## Calculated transverse speed of sound, lattice parameter a and shear modulus of crystals of space group R3

The table below lists the calculated transverse speed of sound, lattice parameter a and shear modulus of 8 crystals of space group R3, obtained with LDA in VASP. Unlike the other columns, the mean atomic mass comes from the chemical formula, not from the calculations.

| crystal | transverse speed of sound (km/s) | a (Å) | shear modulus (GPa) | mean atomic mass (u) |
|---|---|---|---|---|
| MgZnSi2O6 | 4.878 | 4.7192 | 109.78 | 24 |
| Sc2AlInO6 | 4.113 | 5.1974 | 85.37 | 33 |
| MgZnGe2O6 | 3.926 | 4.9281 | 88.43 | 33 |
| AlGa2InO6 | 3.908 | 5.0265 | 96.76 | 38 |
| LuAl2GaO6 | 3.814 | 5.0358 | 98.35 | 39 |
| MgZnSn2O6 | 3.312 | 5.2473 | 69.64 | 42 |
| AlIn3O6 | 3.447 | 5.2937 | 81.87 | 47 |
| MgHf2ZnO6 | 2.881 | 5.2584 | 67.65 | 54 |

At the top of the range stands MgZnSi2O6, with a shear modulus of 109.78 GPa. At the bottom stands MgHf2ZnO6, with 67.65 GPa. If the rows are compared pairwise, the one with the larger lattice parameter a usually has the lower shear modulus. Compare LuAl2GaO6 with MgZnGe2O6. With 5.0358 Å against 4.9281 Å, LuAl2GaO6 has the larger lattice parameter a, and still its shear modulus is higher: 98.35 GPa against 88.43 GPa. Consider the series MgZnSi2O6 109.78 GPa, MgZnGe2O6 88.43 GPa, MgZnSn2O6 69.64 GPa. One element is replaced by the next heavier member of its group each time, and each step lowers the shear modulus.